Take 8 crystals that contain strontium. Their elastic constant C11, elastic constant C12 and shear modulus, as listed below, were obtained from r2SCAN calculations in the unnamed plane-wave code.

| crystal | structure | C11 (GPa) | C12 (GPa) | shear modulus (GPa) |
|---|---|---|---|---|
| SrCd | CsCl type | 42 | 19.3 | 16.8 |
| SrCdSnH2 | P3m1 | 92 | 35.7 | 26.2 |
| Sr3GaN3 | P6_3/m | 120 | 32.3 | 41.2 |
| SrSi2 | R-3m | 124 | 35.1 | 45.7 |
| SrTiNiAs2 | I-4m2 | 132 | 48.0 | 30.0 |
| Sr2AgSbO6 | I4/m | 215 | 108.1 | 24.5 |
| BaSrHfSnO6 | P4/nmm | 301 | 110.3 | 104.9 |
| Sr3Ti2RuO9 | P-3m1 | 332 | 119.0 | 108.0 |

Now compare the elastic constant C12 with the elastic constant C11. Crystals whose elastic constant C12 is higher mostly have a higher elastic constant C11 too. This is a tendency, not a strict rule. Compare SrCdSnH2 with Sr3GaN3. The elastic constant C12 is 35.7 GPa for SrCdSnH2 and 32.3 GPa for Sr3GaN3. The elastic constant C11 is 92 GPa for SrCdSnH2 and 120 GPa for Sr3GaN3. So here the trend breaks, since the elastic constant C11 of SrCdSnH2 is lower.